**Crystals of space group P4/mmm: lattice parameter a and c-axis Drude plasma energy from calculation**

For 7 crystals of space group P4/mmm, the lattice parameter a and c-axis Drude plasma energy were calculated with r2SCAN+rVV10 in the unnamed code, and the table gathers the results.

\begin{tabular}{lrr}
\hline
crystal & a (Å) & c-axis Drude plasma energy (eV) \\
\hline
Al3Ni2Ag & 2.86 & 7.03 \\
Al3Co2Ag & 2.80 & 4.97 \\
CuW & 2.68 & 5.19 \\
RhW & 2.73 & 6.85 \\
AlRh2Mo & 2.82 & 5.02 \\
IrW & 2.75 & 6.84 \\
AlRh2W & 2.81 & 5.33 \\
\hline
\end{tabular}

Of all the crystals listed, Al3Ni2Ag has the highest c-axis Drude plasma energy (7.03 eV) and Al3Co2Ag the lowest c-axis Drude plasma energy (4.97 eV). There is no obvious trend linking lattice parameter a to c-axis Drude plasma energy among these crystals.